Listed are 9 crystals that contain manganese with their density and Young's modulus, as calculated with MACE-MPA-0 in MACE.

| crystal | structure | density (g/cm³) | Young's modulus (GPa) |
|---|---|---|---|
| SrMnCoAs2 | I-4m2 | 6.17 | 78.62 |
| MnFe3NiPt3 | P2/m | 13.14 | 217.94 |
| MnPt3O8 | C2/m | 9.54 | 183.13 |
| NbMnO4 | Cmmm | 4.93 | 174.04 |
| MnFe4Pd5 | P2/m | 9.45 | 178.49 |
| MnSb4 | C2/m | 6.59 | 55.97 |
| MnCo2Pd5 | Pm | 10.16 | 153.53 |
| Mn3AlC | Pm-3m | 5.99 | 245.27 |
| MnAlFeCo | F-43m | 7.00 | 253.99 |

The highest density, 13.14 g/cm³, belongs to MnFe3NiPt3, the lowest, 4.93 g/cm³, to NbMnO4. Here Young's modulus gives no clear indication of density. Averaged over the 3 crystals that contain iron, the density is 9.86 g/cm³, compared with 7.23 g/cm³ for the rest.